### Crystals that contain titanium and their calculated minimum direct gap and effective hole mass

For 9 crystals that contain titanium, the minimum direct gap and effective hole mass were calculated with TPSS, using VASP 6.6.1, and the results are collected in the table. The structures used here had been relaxed beforehand with a different method, r2SCAN. Unlike the other columns, the mean atomic mass needs no calculation. It is fixed by the chemical formula.

```
crystal    structure  minimum direct gap (eV)  hole mass (mₑ)  mean atomic mass (u)
Mg4TiSiO8       P3m1                     4.76             3.0                    22
ZrHfTi2O8         P2                     2.82             1.7                    41
KScTi2O6        Amm2                     3.07             1.6                    28
Zr3TiO8         Pmm2                     2.92             1.6                    37
TiSnO3          I4/m                     1.29             0.7                    43
TiSnPb2O6       Pmm2                     2.38             0.7                    68
HfTiPb2O6       P4mm                     2.84             0.5                    74
Ti2SnPbO6     P4/mmm                     1.27             0.4                    52
TiAl2PbO6     P4/mmm                     1.02             0.4                    41
```

The largest minimum direct gap in this set belongs to Mg4TiSiO8 (4.76 eV) and the smallest to TiAl2PbO6 (1.02 eV). As a rule, where the effective hole mass is larger, the minimum direct gap is larger too.

The effective hole mass of ZrHfTi2O8 is larger than that of KScTi2O6, 1.7 mₑ compared with 1.6 mₑ, and still its minimum direct gap is smaller: 2.82 eV for ZrHfTi2O8, 3.07 eV for KScTi2O6. If only the 3 crystals that contain tin are taken, the mean minimum direct gap is 1.65 eV. For the crystals that remain it is 2.90 eV.